Calculated maximum zone-centre phonon frequency without LO shift and volume per atom for crystals of space group P-3m1

Here you find calculated maximum zone-centre phonon frequency without LO shift and volume per atom for 8 crystals of space group P-3m1. The method is PBE, and the program is Quantum ESPRESSO. The column with mean atomic mass is not a result of the calculations. It follows directly from the formula.

\begin{tabular}{lrrr}
\hline
crystal & mean atomic mass (u) & max. phonon at Γ, no LO shift (cm⁻¹) & volume per atom (Å³) \\
\hline
CsKI2 & 106.45 & 105 & 53.042 \\
CsNaI2 & 102.42 & 130 & 46.162 \\
CaCd2As2 & 82.95 & 176 & 24.840 \\
CsLiI2 & 98.41 & 209 & 41.094 \\
SrMg2As2 & 57.21 & 261 & 25.473 \\
CsAu3O2 & 125.97 & 522 & 28.842 \\
HfTi2N3 & 52.71 & 553 & 10.350 \\
Sr2H3I & 50.86 & 928 & 19.933 \\
\hline
\end{tabular}

As a rule, a larger volume per atom comes with a lower maximum zone-centre phonon frequency without LO shift. There may be exceptions. Take CsAu3O2 and CaCd2As2. The volume per atom of CsAu3O2 is larger (28.842 Å³ vs. 24.840 Å³), but its maximum zone-centre phonon frequency without LO shift is higher (522 cm⁻¹ vs. 176 cm⁻¹). This goes against the trend.

The maximum zone-centre phonon frequency without LO shift is highest for Sr2H3I (928 cm⁻¹) and lowest for CsKI2 (105 cm⁻¹). In the series CsLiI2 209 cm⁻¹, CsNaI2 130 cm⁻¹, CsKI2 105 cm⁻¹, one element is replaced by the next one down its group. Each time, the maximum zone-centre phonon frequency without LO shift decreases.